### Table of density of states near the Fermi level and formation energy for crystals that contain phosphorus

Calculations with PBE in CP2K 2026.2 gave the density of states near the Fermi level and formation energy listed here for 14 crystals that contain phosphorus. Mean atomic masses come from the formulas, not from the calculations.

| crystal | structure | DOS within 0.2 eV of the Fermi level (states/eV per atom) | formation energy (eV/atom) | mean atomic mass (u) |
|---|---|---|---|---|
| Ga4As2PN | R3m | 0.08 | −0.1991 | 59 |
| YP | rock salt | 0.10 | −1.7180 | 60 |
| Au2P | cubic Laves | 0.28 | 0.6075 | 142 |
| InGe2BiP4 | I-4 | 0.40 | 0.1547 | 74 |
| NbVPC | P-6m2 | 0.40 | −0.7779 | 47 |
| LuCo3P2 | P6/mmm | 0.60 | −0.7447 | 69 |
| TaNbP2 | Pmmn | 0.61 | −0.6097 | 84 |
| ZrCoP | P-62m | 0.63 | −1.0495 | 60 |
| NbP | NiAs type | 0.66 | −0.6882 | 62 |
| TaNb2P3 | Immm | 0.67 | −0.6013 | 77 |
| Ta2Nb2WP5 | R-3m | 0.71 | −0.3893 | 89 |
| LiNiP | P4/nmm | 0.71 | −0.6192 | 32 |
| TaNb3P4 | C2/m | 0.73 | −0.6225 | 73 |
| MoP | P6_3/mmc | 1.02 | −0.0674 | 63 |

MoP has the highest density of states near the Fermi level, 1.02 states/eV per atom, while Ga4As2PN has the lowest, 0.08 states/eV per atom. Sorting the crystals by density of states near the Fermi level reveals no clear pattern in the mean atomic mass.